The table below lists the density of states near the Fermi level and outward shift of the neighbours of 10 point defects in crystals that contain silicon. All values were calculated with PBE in VASP.

```json
[
  {"crystal": "Si4Ge3Sn", "crystal structure": "P3m1", "defect": "Ge vacancy (next to 4 Ge), cell of 31 atoms", "DOS within 0.4 eV of the Fermi level (states/eV per atom)": 0.162, "mean outward shift of neighbours (Å)": -0.15},
  {"crystal": "Mo3Si", "crystal structure": "Pm-3n", "defect": "Mo-on-Si antisite, cell of 32 atoms", "DOS within 0.4 eV of the Fermi level (states/eV per atom)": 0.594, "mean outward shift of neighbours (Å)": 0.03},
  {"crystal": "TiTaSiC3", "crystal structure": "Imm2", "defect": "Ta-on-Ti antisite, cell of 30 atoms", "DOS within 0.4 eV of the Fermi level (states/eV per atom)": 0.382, "mean outward shift of neighbours (Å)": 0.01},
  {"crystal": "HfTiSi4", "crystal structure": "Amm2", "defect": "Si vacancy (next to 2 Hf, 6 Si and 2 Ti), −2.4% biaxial strain in the (010) plane, cell of 29 atoms", "DOS within 0.4 eV of the Fermi level (states/eV per atom)": 0.304, "mean outward shift of neighbours (Å)": -0.03},
  {"crystal": "SiGe4C5", "crystal structure": "Cm", "defect": "Si-on-C antisite (site 1 of 5), cell of 30 atoms", "DOS within 0.4 eV of the Fermi level (states/eV per atom)": 0.043, "mean outward shift of neighbours (Å)": 0.25},
  {"crystal": "NiPtIr2Si4", "crystal structure": "Pm", "defect": "Ir vacancy (site 2 of 2), cell of 31 atoms", "DOS within 0.4 eV of the Fermi level (states/eV per atom)": 0.261, "mean outward shift of neighbours (Å)": -0.05},
  {"crystal": "ZrSi", "crystal structure": "Cmcm", "defect": "Zr vacancy, cell of 23 atoms", "DOS within 0.4 eV of the Fermi level (states/eV per atom)": 0.424, "mean outward shift of neighbours (Å)": -0.05},
  {"crystal": "ZrTa3Si2", "crystal structure": "Pmc2_1", "defect": "Zr-on-Ta antisite (next to 4 Si, 7 Ta and 4 Zr), cell of 24 atoms", "DOS within 0.4 eV of the Fermi level (states/eV per atom)": 0.576, "mean outward shift of neighbours (Å)": 0.01},
  {"crystal": "Si8GeC3", "crystal structure": "Cm", "defect": "Ge-on-C antisite (site 1 of 3), cell of 36 atoms", "DOS within 0.4 eV of the Fermi level (states/eV per atom)": 0.105, "mean outward shift of neighbours (Å)": 0.37},
  {"crystal": "HfTi2TaSi8", "crystal structure": "Pm", "defect": "Si vacancy (site 4 of 8), cell of 23 atoms", "DOS within 0.4 eV of the Fermi level (states/eV per atom)": 0.303, "mean outward shift of neighbours (Å)": -0.03}
]
```

The outward shift of the neighbours ranges from -0.15 Å for the Ge vacancy in Si4Ge3Sn to 0.37 Å for the Ge-on-C antisite in Si8GeC3. Sorting the table by density of states near the Fermi level does not bring the outward shift of the neighbours into any recognizable order. The mean outward shift of the neighbours is 0.21 Å for the 3 crystals that contain carbon and -0.04 Å for all others.